Using Quantum ESPRESSO with PBEsol, we computed work function and mean nearest-neighbour distance for 6 films that contain magnesium. The values follow.

```
crystal          crystal structure                    film  work function (eV)  mean nearest-neighbour distance (Å)
Ca6Mg4N5(11-20)                  –  9 Å, Mg at the surface                 3.3                               2.1444
MgFe2O3(001)                I4/mmm                  19.3 Å                 3.3                               2.0819
Li4MgAg2Pb(110)                  –  9 Å, Mg at the surface                 3.7                               2.7418
MgPb(100)                     Pmma                   8.0 Å                 3.8                               3.1725
Mg3Cu5(010)                   Amm2                   6.0 Å                 4.1                               2.5375
MgReN2(11-20)             P6_3/mmc                   7.2 Å                 4.2                               2.0382
```

In this set, the work function does not follow the mean nearest-neighbour distance in any clear way.